Table: ionisation energy and band gap for films with (100) faces

We look at 7 films with (100) faces in this table. The columns hold the ionisation energy and band gap. Every value was calculated with CP2K using PBE.

<table>
<tr><th>crystal</th><th>crystal structure</th><th>film</th><th>ionisation energy (eV)</th><th>band gap (eV)</th></tr>
<tr><td>LaZnSbO(100)</td><td>P4/nmm</td><td>6.4 Å</td><td>2.767</td><td>0.175</td></tr>
<tr><td>Si2Ge(100)</td><td>C2/m</td><td>17.7 Å, H-capped</td><td>4.580</td><td>0.896</td></tr>
<tr><td>Pb3TeSe2(100)</td><td>Immm</td><td>12.8 Å</td><td>4.581</td><td>0.968</td></tr>
<tr><td>ZnSnO3(100)</td><td>C2/m</td><td>18.9 Å</td><td>6.042</td><td>0.525</td></tr>
<tr><td>SiO2(100)</td><td>P4_12_12</td><td>10.2 Å</td><td>7.121</td><td>2.189</td></tr>
<tr><td>ZrO2(100)</td><td>P4_2/mnm</td><td>12.3 Å</td><td>7.656</td><td>3.634</td></tr>
<tr><td>SiGeO4(100)</td><td>P2_1</td><td>4.4 Å</td><td>8.427</td><td>4.044</td></tr>
</table>

Now compare band gap and ionisation energy. Crystals with a larger band gap mostly have a higher ionisation energy as well. This is a tendency, not a strict rule. Not every pair follows the trend. For Si2Ge(100) the band gap is 0.896 eV and the ionisation energy is 4.580 eV. For ZnSnO3(100) they are 0.525 eV and 6.042 eV. So Si2Ge(100) has the larger band gap, but its ionisation energy is lower. In this set, SiGeO4(100) has the highest ionisation energy: 8.427 eV. LaZnSbO(100) lies at the other end, with 2.767 eV.